### Net spin moment per atom and Fermi velocity of crystals of two elements

For 9 crystals of two elements, the net spin moment per atom and Fermi velocity were calculated with vdW-DF-C09, using SIESTA, and the results are collected in the following table.

```
crystal             net moment per atom (μB)  mean Fermi velocity (×10⁵ m/s)
TiCo (CsCl type)                       0.035                           3.144
CoMo3 (P4/mmm)                         0.389                           3.371
VAu3 (Cu3Au type)                      0.849                           3.079
CoPt (P4/mmm)                          1.088                           3.889
CoPt (CsCl type)                       1.118                           2.253
FeNi3 (Cu3Au type)                     1.175                           2.965
Fe3Si (Cu3Au type)                     1.521                           2.192
MnTe (NiAs type)                       1.962                           3.671
Fe3Co (P4/mmm)                         2.249                           3.508
```

Of the crystals listed, Fe3Co has the largest net spin moment per atom, 2.249 μB, and TiCo the smallest, 0.035 μB. The net spin moment per atom does not follow the Fermi velocity in any evident way here. The 3 crystals that contain iron have a mean net spin moment per atom of 1.648 μB, while the others have one of 0.907 μB.